**Computed elastic constant C44, elastic constant C33 and shear modulus, crystals of space group I-4 that contain sulfur**

The elastic constant C44, elastic constant C33 and shear modulus shown here were calculated for 10 crystals of space group I-4 that contain sulfur with UPET at the PET-MAD-S 1.6 level.

```
crystal,C44 (GPa),C33 (GPa),shear modulus (GPa)
ZnAg2SiS4,15,69.6,14.9
Ag2HgGeS4,19,62.1,13.5
MgCu4S5,24,98.2,16.9
MgCd4S5,25,72.0,16.0
CuAgHgGeS4,28,73.3,19.9
LiAl2AgS4,31,71.7,22.0
Cu2HgSiS4,34,96.1,25.5
Al2HgS4,34,63.1,23.7
ZnCu2SiS4,46,106.7,32.9
GaCu2BS4,62,133.3,46.6
```

- Elastic constant C44 and shear modulus mostly change together, with higher elastic constants C44 going along with higher shear moduli.
- Ag2HgGeS4 and ZnAg2SiS4 go against this. Ag2HgGeS4 has the higher elastic constant C44 (19 GPa against 15 GPa), yet its shear modulus, 13.5 GPa, is lower than that of ZnAg2SiS4, 14.9 GPa.
- The mean shear modulus is 28.4 GPa among the 5 crystals that contain copper and 18.0 GPa among the others.